Below are 15 crystals that contain sodium with their mean nearest-neighbour distance and effective electron mass. The values were calculated with HSE06, using VASP.

| crystal | structure | mean nearest-neighbour distance (Å) | electron mass (mₑ) |
|---|---|---|---|
| CsNa2Bi | Heusler | 3.54 | 0.052 |
| CsNa2As | Heusler | 3.34 | 0.112 |
| NaAl2AgSe4 | I-4 | 2.48 | 0.196 |
| Na2ZnSnSe3S | Cm | 2.56 | 0.209 |
| NaGaSe2 | I-42d | 2.53 | 0.231 |
| Na2AlBSe4 | I-4 | 2.32 | 0.233 |
| NaAlSe2 | I-42d | 2.52 | 0.234 |
| NaInSe2 | I-42d | 2.67 | 0.238 |
| Na3P | ReO3 type | 2.74 | 0.241 |
| Na2MgSnSe3S | Cm | 2.55 | 0.279 |
| Na4TiZn2SnSe6S2 | Cm | 2.52 | 0.286 |
| CsNa2Sb | Heusler | 3.49 | 0.287 |
| NaInS2 | I-42d | 2.55 | 0.296 |
| Na2Se | Pn-3m | 2.71 | 0.333 |
| NaMg4As2P | P4/mmm | 2.74 | 0.375 |

Across these crystals, the effective electron mass says little about the mean nearest-neighbour distance.